**Computed effective hole mass, band gap and effective electron mass for crystals that contain aluminium**

For 10 crystals that contain aluminium we calculated the effective hole mass, band gap and effective electron mass with PBE, using PySCF 2.15.1. The results are collected in the table below. Keep in mind that the geometries come from an earlier relaxation with PBEsol.

| crystal | structure | hole mass (mₑ) | band gap (eV) | electron mass (mₑ) |
|---|---|---|---|---|
| Al2In3BSb3P3 | P31m | 0.167 | 0.39 | 0.100 |
| Al2SbAs | P-4m2 | 0.198 | 0.83 | 0.152 |
| Al6Sb3As2P | Cm | 0.214 | 0.44 | 0.125 |
| Al6Sb5As | P31m | 0.225 | 0.94 | 0.133 |
| AlBSbP | P3m1 | 0.282 | 0.71 | 0.260 |
| Sc2AlInN4 | P4/mmm | 0.297 | 0.84 | 0.286 |
| Al4AsP3 | Amm2 | 0.311 | 1.40 | 0.316 |
| ScAl2GaN4 | P3m1 | 0.831 | 2.96 | 0.940 |
| Al2SeS | Pmn2_1 | 0.871 | 1.78 | 0.875 |
| LuAl2BiO6 | Fm-3m | 0.918 | 2.20 | 0.235 |

The effective electron mass spans a range from 0.100 mₑ for Al2In3BSb3P3 up to 0.940 mₑ for ScAl2GaN4. The table shows a positive tendency between effective electron mass and effective hole mass. A larger effective electron mass mostly comes with a larger effective hole mass. When Al4AsP3 and LuAl2BiO6 are compared, the tendency is reversed: Al4AsP3 has the larger effective electron mass, 0.316 mₑ against 0.235 mₑ, yet its effective hole mass is smaller, 0.311 mₑ against 0.918 mₑ. The 5 crystals that contain antimony have a mean effective electron mass of 0.154 mₑ. The others average 0.530 mₑ. Be aware that PBE tends to give band gaps smaller than the measured values. Keep in mind that these calculations say nothing about whether every crystal listed can actually be made. Some are known only on paper.